This table holds calculated values of the distance to the site's neighbours, change in volume per atom and maximum gap near the Fermi level for 6 point defects in crystals that contain sulfur. The calculations were done in the unnamed code at the r2SCAN+rVV10 level.

| crystal | crystal structure | defect | mean distance to neighbours (Å) | change in volume (%) | max. gap near the Fermi level (eV) |
|---|---|---|---|---|---|
| Bi2Te2S | R-3m | As-doped, cell of 35 atoms | 2.795 | -1.8 | 0.5 |
| Ge8Se7S | Pm | 6.25% Ga | 2.568 | -1.2 | 0.8 |
| SnS2 | P6_3mc | 25% Hf | 2.547 | -0.5 | 1.5 |
| CdCuAgSiS4 | I-4 | Au-doped, cell of 32 atoms | 2.495 | -0.7 | 1.2 |
| GeSnS3 | P2_1/c | Se-doped, cell of 40 atoms | 2.381 | 0.3 | 1.6 |
| InAgS2 | I-42d | Zn-doped, cell of 32 atoms | 2.322 | -2.0 | 0.9 |

Se-doped GeSnS3 has the largest change in volume per atom of the table, 0.3 %. At the other end is Zn-doped InAgS2, with -2.0 %. There is a general tendency for the change in volume per atom to be larger in crystals whose maximum gap near the Fermi level is larger. Compare Zn-doped InAgS2 with As-doped Bi2Te2S. Although the maximum gap near the Fermi level of Zn-doped InAgS2 (0.9 eV) is larger than that of As-doped Bi2Te2S (0.5 eV), the change in volume per atom of Zn-doped InAgS2 (-2.0 %) is smaller than that of As-doped Bi2Te2S (-1.8 %).